Computed minimum optical phonon frequency, bulk modulus, shear modulus and maximum zone-centre phonon frequency without LO shift of crystals of three elements

We consider 10 crystals of three elements. Their minimum optical phonon frequency, bulk modulus, shear modulus and maximum zone-centre phonon frequency without LO shift were computed in SevenNet 0.13.0 at the SevenNet-0+D3(BJ) level and are listed below.

| crystal | min. optical phonon at Γ (cm⁻¹) | bulk modulus (GPa) | shear modulus (GPa) | max. phonon at Γ, no LO shift (cm⁻¹) |
|---|---|---|---|---|
| Al4Se3S (P3m1) | 18.4 | 24 | 12.75 | 493.4 |
| GaIn3Se4 (Pm) | 32.0 | 32 | 12.99 | 250.8 |
| Sn2Se3S (C2/m) | 22.9 | 37 | 14.62 | 259.3 |
| Hf3SeS5 (Cm) | 51.0 | 44 | 25.25 | 333.0 |
| In3As2P (I-4m2) | 51.6 | 56 | 21.78 | 302.5 |
| NaTa3O8 (Pmmn) | 52.5 | 65 | 25.48 | 976.9 |
| Bi3AsO7 (P-1) | 43.8 | 93 | 39.75 | 657.6 |
| LiNbO3 (R3c) | 135.4 | 104 | 50.45 | 847.4 |
| In3BiO6 (R3) | 103.6 | 136 | 46.77 | 557.4 |
| MgNb2O6 (P2_12_12) | 50.4 | 138 | 52.08 | 837.8 |

A trend is visible. Crystals with a higher shear modulus mostly show a higher bulk modulus. Hf3SeS5 is an exception. Its shear modulus is higher than that of In3As2P (25.25 GPa against 21.78 GPa). Yet its bulk modulus, 44 GPa, is lower than that of In3As2P, 56 GPa. Among these crystals, the bulk modulus of MgNb2O6 is highest, namely 138 GPa. That of Al4Se3S is lowest, namely 24 GPa. Of the crystals listed, 5 contain oxygen. Their mean bulk modulus is 107 GPa. The mean for the remainder is 39 GPa.